### A computational survey of defect formation energy and maximum shift of a host atom in point defects in crystals that contain carbon

The table lists the defect formation energy and maximum shift of a host atom of 9 point defects in crystals that contain carbon, calculated at the SevenNet-l3i5 level with SevenNet.

| crystal | crystal structure | defect | defect formation energy (eV) | max. shift of a host atom (Å) |
|---|---|---|---|---|
| Si2C3 | R3m | Si vacancy (site 1 of 4), cell of 39 atoms | 4.623 | 0.06 |
| RuC2 | Pmmn | O interstitial, cell of 25 atoms | 0.976 | 0.11 |
| ThFe2SiC | Cmcm | Th vacancy, cell of 29 atoms | 4.278 | 0.16 |
| Zr6C5N | P-3m1 | Zr vacancy (site 1 of 3), cell of 35 atoms | 6.101 | 0.17 |
| ZrSiC2 | R3m | Si interstitial, cell of 65 atoms | -3.058 | 0.26 |
| Ge5C | C2/m | C vacancy, cell of 23 atoms | 1.061 | 0.38 |
| Si2GeSnC2 | P3m1 | Ge vacancy, cell of 23 atoms | -0.126 | 0.44 |
| Si3C | Pm | O interstitial, cell of 25 atoms | -3.067 | 0.58 |
| Si3GeSnC3 | P3m1 | C vacancy (next to 4 Si), cell of 31 atoms | -0.228 | 1.38 |

Crystals with a higher defect formation energy tend to have a smaller maximum shift of a host atom. This tendency is not without exceptions. Although the Zr vacancy in Zr6C5N has the higher defect formation energy (6.101 eV against 0.976 eV for the O interstitial in RuC2), its maximum shift of a host atom of 0.17 Å is larger than that of the O interstitial in RuC2, 0.11 Å.

Another deviation is found for the Ge vacancy in Si2GeSnC2 relative to the Si interstitial in ZrSiC2. Despite a higher defect formation energy (-0.126 eV versus -3.058 eV), the Ge vacancy in Si2GeSnC2 has a maximum shift of a host atom of 0.44 Å, which is larger than the 0.26 Å obtained for the Si interstitial in ZrSiC2. The defect formation energy ranges from -3.067 eV for the O interstitial in Si3C to 6.101 eV for the Zr vacancy in Zr6C5N.